**Results for single layers that contain oxygen, mean nearest-neighbour distance, band gap and effective electron mass**

Below, the mean nearest-neighbour distance, band gap and effective electron mass of 7 single layers that contain oxygen are shown. These values were obtained from r2SCAN+D3(BJ) calculations in the unnamed code.

| crystal | mean nearest-neighbour distance (Å) | band gap (eV) | electron mass (mₑ) |
|---|---|---|---|
| Ta2MoO8 | 1.806 | 2.249 | 1.2 |
| TaVMoO8 | 1.752 | 1.789 | 1.2 |
| Cu2SO4 | 1.586 | 2.412 | 0.9 |
| CaCl2O4 | 1.697 | 3.496 | 0.9 |
| CdMoTeO6 | 1.860 | 3.610 | 1.1 |
| MgSn5O6 | 2.122 | 3.102 | 1.5 |
| V2MoO8 | 1.708 | 1.588 | 1.0 |

On the whole, the effective electron mass is larger in crystals whose mean nearest-neighbour distance is larger. The trend is not without exceptions. Against this tendency, the effective electron mass of CdMoTeO6 (1.1 mₑ) is smaller than that of TaVMoO8 (1.2 mₑ), although CdMoTeO6 has a larger mean nearest-neighbour distance (1.860 Å against 1.752 Å).